# On the minimum direct gap and surface energy of films that contain lead

Here we turn to 12 films that contain lead. Their minimum direct gap and surface energy, as listed in the table, come from calculations with PBEsol performed in VASP 6.6.1.

```
crystal	crystal structure	film	minimum direct gap (eV)	surface energy (J/m²)
PbSbAsO6(11-20)	P312	5.1 Å	2.92	0.71
PbSe(110)	rock salt	8.7 Å	1.06	0.36
CdPbTe2(11-20)	R-3m	8.8 Å	1.02	0.29
Pb3SeS2(110)	I4/mmm	11.9 Å	0.99	0.22
WPbS4(001)	I4_1/a	7.8 Å	0.94	0.12
PbTe(001)	rock salt	19.3 Å	0.92	0.23
CdPb3Te4(11-20)	R-3m	9.0 Å	0.91	0.28
SiGePbC(11-20)	P3m1	3.8 Å	0.86	0.75
SnPb4Se5(010)	R-3m	8.6 Å	0.83	0.35
Pb2SeS(110)	P4mm	9.2 Å	0.72	0.30
SnPb2S3(010)	Immm	8.8 Å	0.57	0.29
CdPbS2(11-20)	R-3m	6.0 Å	0.48	0.58
```

Across these crystals, minimum direct gap and surface energy appear to vary independently of one another. The minimum direct gap ranges from 0.48 eV for CdPbS2(11-20) to 2.92 eV for PbSbAsO6(11-20).